## Mean nearest-neighbour distance and surface energy across films with (111) faces that contain iron

Listed here are 10 films with (111) faces that contain iron together with their mean nearest-neighbour distance and surface energy, each obtained from a PET-OMat-S calculation in UPET.

| crystal | crystal structure | film | mean nearest-neighbour distance (Å) | surface energy (J/m²) |
|---|---|---|---|---|
| FePt3(111) | Cu3Au type | 6.7 Å | 2.71 | 1.634 |
| FePd3(111) | Cu3Au type | 6.7 Å | 2.68 | 1.456 |
| Fe3Pt(111) | Cu3Au type | 8.5 Å | 2.60 | 1.960 |
| Fe3Pd(111) | Cu3Au type | 6.5 Å | 2.56 | 1.855 |
| GaFe3(111) | Cu3Au type | 8.3 Å | 2.53 | 1.817 |
| Fe3Ge(111) | Cu3Au type | 4.2 Å | 2.47 | 1.580 |
| FeNi3(111) | Cu3Au type | 8.1 Å | 2.45 | 2.089 |
| Fe3Ni(111) | Cu3Au type | 6.0 Å | 2.45 | 2.221 |
| FeCo3(111) | Cu3Au type | 4.0 Å | 2.42 | 2.138 |
| Fe(111) | bcc | 11.3 Å | 2.40 | 2.766 |

No crystal here exceeds FePt3(111) in mean nearest-neighbour distance, and none falls below Fe(111), whose value of 2.40 Å compares with 2.71 Å for FePt3(111). On the whole, the surface energy runs against the mean nearest-neighbour distance. Where the mean nearest-neighbour distance is larger, the surface energy is usually lower. Among the crystals that break the pattern are Fe3Pt(111) and Fe3Ge(111), where a larger mean nearest-neighbour distance for Fe3Pt(111) (2.60 Å against 2.47 Å) goes with a higher surface energy (1.960 J/m² against 1.580 J/m²).